This table contains work function, maximum atomic spin moment and density of states near the Fermi level of 7 films with (001) faces, computed at the PBE level with CP2K 2026.2. Before these calculations, the structures were relaxed with PBEsol.

| crystal | crystal structure | film | work function (eV) | max. spin moment of an atom (μB) | DOS within 0.2 eV of the Fermi level (states/eV per atom) |
|---|---|---|---|---|---|
| Mg5Mn2Zn3O10(001) | – | 11 Å, Mn at the surface | 1.8 | 4.788 | 0.04 |
| Mn2AgPdAs2(001) | P-4m2 | 19.5 Å | 4.1 | 4.447 | 0.42 |
| VO2(001) | rutile | 5.6 Å | 4.9 | 1.252 | 0.45 |
| CrSb2(001) | Pnnm | 4.7 Å | 3.9 | 4.127 | 0.45 |
| Mn2AlInGe2(001) | – | 12 Å, In at the surface | 4.6 | 2.103 | 0.52 |
| TaFe2MoSi4(001) | – | 9 Å, Ta at the surface | 3.6 | 1.237 | 0.64 |
| Cr3S4(001) | C2/m | 5.2 Å | 5.4 | 1.960 | 0.68 |

In general, the maximum atomic spin moment is smaller where the density of states near the Fermi level is higher. An exception is seen for Mn2AlInGe2(001) and VO2(001): Mn2AlInGe2(001) has the higher density of states near the Fermi level of the two (0.52 states/eV per atom against 0.45 states/eV per atom), yet its maximum atomic spin moment is larger (2.103 μB against 1.252 μB). The mean maximum atomic spin moment is 3.779 μB for the 3 crystals that contain manganese and 2.144 μB for all others.